# Calculated density, mean nearest-neighbour distance and formation energy of crystals that contain tellurium

The following table gives the density, mean nearest-neighbour distance and formation energy of 12 crystals that contain tellurium, as calculated with MACE-MPA-0 in MACE.

\begin{tabular}{lrrr}
\hline
crystal & density (g/cm³) & mean nearest-neighbour distance (Å) & formation energy (eV/atom) \\
\hline
Ca2TeSe (P4/nmm) & 4.00 & 3.009 & -1.835 \\
Mg6TeSeS4 (P3m1) & 2.59 & 2.513 & -1.274 \\
Mg6TeSe3S2 (P3m1) & 2.95 & 2.559 & -1.229 \\
MgPbTeSe (R3m) & 6.44 & 2.956 & -0.737 \\
Zr2HfSnTe8 (P2/m) & 5.93 & 2.917 & -0.686 \\
Zn3Te2S (I-4m2) & 5.04 & 2.552 & -0.548 \\
Pb2TeSe (Pm) & 7.85 & 3.148 & -0.493 \\
Zn3CdTe4 (P3m1) & 5.39 & 2.710 & -0.483 \\
MgZn2Te3 (P-3m1) & 6.00 & 2.896 & -0.395 \\
CdSn2Pb3Te6 (Amm2) & 7.16 & 3.135 & -0.363 \\
CdGeTeSe (R3m) & 6.08 & 2.814 & -0.276 \\
GaIn2FeTe6 (P-6m2) & 5.96 & 2.738 & -0.110 \\
\hline
\end{tabular}

In most cases, a larger mean nearest-neighbour distance was accompanied by a higher density. An exception to this tendency was Ca2TeSe: its mean nearest-neighbour distance was larger than that of CdGeTeSe (3.009 Å against 2.814 Å), yet its density was lower (4.00 g/cm³ against 6.08 g/cm³). Of the crystals in the table, Pb2TeSe had the largest mean nearest-neighbour distance, at 3.148 Å, and Mg6TeSeS4 the smallest, at 2.513 Å.